Effective hole mass, refractive index, lattice parameter c and Debye temperature in crystals of space group C2 that contain oxygen

Calculations with PBE in VASP gave the effective hole mass, refractive index, lattice parameter c and Debye temperature of 6 crystals of space group C2 that contain oxygen. The table shows the results.

```
crystal        hole mass (mₑ)  long-wavelength refractive index  c (Å)  elastic Debye temperature (K)
Si3CO8                   2.25                               1.6   6.62                         626.55
Na2AlInSi4O12            2.72                               1.7   5.39                         603.41
Si2CO6                   2.70                               1.7   5.14                         715.21
Y2TaNbO8                 1.81                               2.2   5.11                         450.79
ScInGe2O7                1.56                               2.0   4.98                         458.02
ScInSi2O7                2.41                               1.9   4.75                         582.04
```

In this table, the Debye temperature of Si2CO6 is the highest, at 715.21 K. That of Y2TaNbO8 is the lowest, at 450.79 K. The refractive index and the Debye temperature tend to move in opposite directions. A higher refractive index usually goes with a lower Debye temperature. An exception is Si2CO6. Its refractive index of 1.7 is higher than the 1.6 of Si3CO8. Its Debye temperature of 715.21 K is higher than the 626.55 K of Si3CO8.